Table of band gaps for crystals of space group R-3m that contain oxygen

The table lists the band gaps of 12 crystals of space group R-3m that contain oxygen, calculated with HSE06@PBE in GPAW 26.7.0. All crystal structures had previously been relaxed using PBEsol. The mean atomic mass column is derived from the formula, not from the calculations.

```
crystal         mean atomic mass (u)  band gap (eV)
RbLuO2                            73            2.5
MgCdO2                            42            2.9
LiInO2                            38            3.9
SrCa2Zr2Nb2O12                    38            4.2
MgZnO2                            30            4.5
BaCdC2O6                          37            4.8
Cs2CdTe2O6                        66            4.8
Cs2CdS2O6                         49            5.0
Cs2CdSe2O6                        57            5.3
Ba3Ta2O8                          69            6.1
NaYO2                             36            6.1
YOF                               41            6.8
```

Sorting by the band gap gives no clear order in the mean atomic mass. The band gap ranges from 2.5 eV for RbLuO2 to 6.8 eV for YOF. Moving one element down its group gives no consistent change in the band gap: Cs2CdS2O6 5.0 eV, Cs2CdSe2O6 5.3 eV, Cs2CdTe2O6 4.8 eV.